### Density and volume per atom of crystals of space group I4_1/amd that contain oxygen

For 8 crystals of space group I4_1/amd that contain oxygen, the density and volume per atom were calculated with PET-OMat-S using UPET. The values are given below. The mean atomic mass in the table is not a result of the calculations but follows directly from the formula.

```
crystal  mean atomic mass (u)  density (g/cm³)  volume per atom (Å³)
LiNiO2                  24.41              4.7                  8.57
SiO2                    20.03              3.8                  8.82
MgZnO2                  30.42              5.1                  9.92
LiScO2                  20.97              3.4                 10.39
GeO2                    34.88              5.3                 10.84
VO2                     27.65              4.0                 11.41
SnO2                    50.24              5.9                 14.20
NaGdO2                  53.06              6.1                 14.51
```

Density and mean atomic mass follow each other loosely: the crystals with a higher density are mostly those with a higher mean atomic mass. An exception is found for LiNiO2 and VO2: LiNiO2 has the higher density of the two (4.7 g/cm³ against 4.0 g/cm³), yet its mean atomic mass is lower (24.41 u against 27.65 u). VO2 is the less dense of the two even though its atoms are heavier. This is explained by the room they take up: the volume per atom is 11.41 Å³ for VO2 against 8.57 Å³ for LiNiO2. Since density is mean atomic mass divided by volume per atom, the larger volume more than offsets the heavier atoms. The highest density in the table is found for NaGdO2 (6.1 g/cm³), and the lowest density for LiScO2 (3.4 g/cm³). A steady increase in density is seen when one element is replaced by the next one down its group: SiO2 3.8 g/cm³, GeO2 5.3 g/cm³, SnO2 5.9 g/cm³.